**Crystals of space group Imm2: minimum direct gaps**

Calculated values of minimum direct gaps for 9 crystals of space group Imm2 follow. Method: LDA. Program: SIESTA. The crystal structures were relaxed beforehand with r2SCAN. The mean atomic mass is not calculated but follows from the formula.

```
crystal      mean atomic mass (u)  minimum direct gap (eV)
MgZn4S5                      44.6                     2.35
Mg2Zn3O5                     32.5                     1.59
Al4GaP5                      33.3                     1.48
Mg2Zn2CdTe5                  93.0                     1.31
GaBiTeS2                     94.1                     1.17
Al4AgAu3O8                   58.4                     0.72
AlGa4As5                     68.0                     0.66
Al4GaP4N                     31.6                     0.60
Ga5P4N                       48.7                     0.30
```

Knowing the minimum direct gap says little here about the mean atomic mass. Mean minimum direct gap: 1.75 eV for the 3 crystals that contain zinc, 0.82 eV for the rest.